Mean nearest-neighbour distance and lattice parameter b for a set of crystals of space group Imm2 that contain carbon

Data: mean nearest-neighbour distance and lattice parameter b of 6 crystals of space group Imm2 that contain carbon, each value calculated in SIESTA with PW91.

```
crystal,mean nearest-neighbour distance (Å),b (Å)
Hf2MoCN2,2.2122,4.5169
Hf2TiCN2,2.2225,4.5165
HfNb2Mo2C5,2.2243,4.4799
HfTaNb2MoC5,2.2291,4.5028
HfTa2Nb2C5,2.2465,4.5121
ZrHf2CN2,2.2798,4.5984
```

The largest mean nearest-neighbour distance belongs to ZrHf2CN2 (2.2798 Å), the smallest mean nearest-neighbour distance to Hf2MoCN2 (2.2122 Å). Between the lattice parameter b and the mean nearest-neighbour distance there is no clear relation in this data.